This table gives elastic constant C13, transverse speed of sound and volume per atom for 16 crystals of four elements. They were computed in MACE 0.3.16 at the MACE-MPA-0 level. Calculations of this kind do not show whether all of these crystals can be made. Some exist only on paper.

| crystal | C13 (GPa) | transverse speed of sound (km/s) | volume per atom (Å³) |
|---|---|---|---|
| TiTaNb2C4 (P4/mmm) | 150.65 | 4.84 | 11.0 |
| SrMgCuAs2 (P3m1) | 32.53 | 2.36 | 23.5 |
| TiVCN (P4mm) | 120.71 | 5.45 | 9.4 |
| ZrHf2NbO8 (P-42m) | 143.68 | 2.14 | 11.3 |
| Ba3ZrSn2O9 (P-3m1) | 82.68 | 3.54 | 14.9 |
| HfMn2SnO6 (R3) | 123.47 | 3.19 | 12.6 |
| TaW2Mo3C6 (P3m1) | 270.11 | 3.70 | 10.5 |
| Ge2SnTeSe2 (P3m1) | 21.93 | 1.53 | 26.9 |
| ZnAg2SnS4 (I-42m) | 46.79 | 1.90 | 23.6 |
| Mn2AlGaSn2 (P4mm) | 45.15 | 2.38 | 17.8 |
| LaYCr2O6 (R3) | 102.46 | 3.60 | 12.0 |
| AlInCO (P6_3mc) | 93.64 | 3.50 | 13.0 |
| ScGaInAs3 (I4mm) | 19.69 | 2.36 | 22.6 |
| CaMgHf2P4 (P4/mmm) | 35.60 | 3.16 | 19.2 |
| TiAl2RuW (I4mm) | 136.64 | 3.24 | 15.0 |
| Ba2NbAsO6 (P4/mmm) | 75.61 | 3.21 | 14.7 |

The highest elastic constant C13 in the table belongs to TaW2Mo3C6, at 270.11 GPa, and the lowest to ScGaInAs3, at 19.69 GPa. A higher elastic constant C13 is, as a rule, accompanied by a smaller volume per atom. ZrHf2NbO8 and TiVCN go against this tendency. The elastic constant C13 of ZrHf2NbO8 is higher (143.68 GPa against 120.71 GPa), yet its volume per atom is larger: 11.3 Å³ against 9.4 Å³.